Listed below are the Fermi velocity and maximum zone-centre phonon frequency without LO shift of 9 crystals that contain niobium, as calculated with PBEsol using CP2K 2026.2.

```
crystal	structure	mean Fermi velocity (×10⁵ m/s)	max. phonon at Γ, no LO shift (cm⁻¹)
TaNbC2	P4/mmm	8.9	628
NbRhIr2	P4/mmm	6.1	206
NbAl3	Cmmm	5.3	350
NbGe2	I4/mmm	6.8	218
NbH	I4/mmm	5.0	1728
NbRu2Mo	P4/mmm	4.7	215
TaNbRu2	P4/mmm	4.2	208
NbSiC2	P3m1	3.1	716
NbC	rock salt	8.3	541
```

Within this set, the Fermi velocities and maximum zone-centre phonon frequencies without LO shift show no evident correlation. The highest Fermi velocity in the table is found for TaNbC2, at 8.9 ×10⁵ m/s, and the lowest for NbSiC2, at 3.1 ×10⁵ m/s.